For 15 crystals of four elements we calculated the longitudinal speed of sound and shear modulus with SevenNet-l3i5, running SevenNet, and the results are summarised below.

<table>
<tr><th>crystal</th><th>structure</th><th>longitudinal speed of sound (km/s)</th><th>shear modulus (GPa)</th></tr>
<tr><td>CuAgAu2Sn4</td><td>P2/m</td><td>3.1</td><td>16</td></tr>
<tr><td>TiTaV2C4</td><td>P2/c</td><td>7.9</td><td>160</td></tr>
<tr><td>Y2ZrHfO7</td><td>Imma</td><td>6.7</td><td>88</td></tr>
<tr><td>HfCr2CN2</td><td>I4/mmm</td><td>7.2</td><td>135</td></tr>
<tr><td>K4ZrHfF12</td><td>C2</td><td>4.0</td><td>17</td></tr>
<tr><td>Li4SnS3O</td><td>Cmc2_1</td><td>4.8</td><td>18</td></tr>
<tr><td>Hf2SiSnO8</td><td>Pmmn</td><td>6.8</td><td>107</td></tr>
<tr><td>NaLiB2C2</td><td>P-6m2</td><td>10.7</td><td>102</td></tr>
<tr><td>CaLiAlCu</td><td>F-43m</td><td>4.8</td><td>17</td></tr>
<tr><td>AlGa3Ag4Se8</td><td>C2</td><td>3.7</td><td>15</td></tr>
<tr><td>MnAlCoCu</td><td>P4mm</td><td>5.5</td><td>56</td></tr>
<tr><td>ScGaP2O8</td><td>P-4</td><td>4.0</td><td>14</td></tr>
<tr><td>La2ScAlO6</td><td>Cm</td><td>6.0</td><td>46</td></tr>
<tr><td>Mg2Zn5CdO8</td><td>Pm</td><td>5.9</td><td>36</td></tr>
<tr><td>AlGaAsP</td><td>I2_12_12_1</td><td>5.6</td><td>35</td></tr>
</table>

NaLiB2C2 has the highest longitudinal speed of sound in the table (10.7 km/s), and CuAgAu2Sn4 the lowest longitudinal speed of sound (3.1 km/s). Crystals with a higher longitudinal speed of sound tend to have a higher shear modulus as well. The tendency does not hold for NaLiB2C2 against HfCr2CN2: the longitudinal speed of sound is higher for NaLiB2C2 (10.7 km/s against 7.2 km/s), whereas its shear modulus is lower (102 GPa against 135 GPa). A second case of this kind involves ScGaP2O8 and CuAgAu2Sn4: with a longitudinal speed of sound of 4.0 km/s against 3.1 km/s, ScGaP2O8 has the higher longitudinal speed of sound of the two, but a shear modulus of 14 GPa, which is lower than the 16 GPa found for CuAgAu2Sn4. The mean longitudinal speed of sound is 8.6 km/s for the 3 crystals that contain carbon and 5.1 km/s for the others.